Calculations with AM05 in VASP 6.6.1 give the shear modulus, mean nearest-neighbour distance, elastic constant C11 and bulk modulus of the 9 crystals that contain tin listed in the table below.

<table>
<tr><th>crystal</th><th>shear modulus (GPa)</th><th>mean nearest-neighbour distance (Å)</th><th>C11 (GPa)</th><th>bulk modulus (GPa)</th></tr>
<tr><td>ThPdSn (half-Heusler)</td><td>45.1</td><td>2.91</td><td>186</td><td>108.13</td></tr>
<tr><td>ThPtSn (half-Heusler)</td><td>46.5</td><td>2.91</td><td>201</td><td>119.87</td></tr>
<tr><td>BaSnO3 (cubic perovskite)</td><td>97.1</td><td>2.24</td><td>282</td><td>150.03</td></tr>
<tr><td>SnC (zinc blende)</td><td>86.6</td><td>2.18</td><td>210</td><td>136.19</td></tr>
<tr><td>ThNiSn (half-Heusler)</td><td>52.8</td><td>2.81</td><td>233</td><td>108.40</td></tr>
<tr><td>SnS (rock salt)</td><td>33.6</td><td>2.87</td><td>152</td><td>60.26</td></tr>
<tr><td>GeSn (zinc blende)</td><td>30.7</td><td>2.66</td><td>81</td><td>50.73</td></tr>
<tr><td>SnTe (rock salt)</td><td>29.9</td><td>3.15</td><td>132</td><td>45.36</td></tr>
<tr><td>Mg2Sn (antifluorite)</td><td>26.7</td><td>2.93</td><td>73</td><td>42.96</td></tr>
</table>

The mean nearest-neighbour distance spans a range from 2.18 Å for SnC up to 3.15 Å for SnTe. On the whole, the shear modulus is lower where the mean nearest-neighbour distance is larger. This is a tendency, not a strict law. One departure from the rule is found in ThPtSn, whose mean nearest-neighbour distance of 2.91 Å is larger than the 2.66 Å of GeSn, while its shear modulus of 46.5 GPa is higher than the 30.7 GPa of GeSn.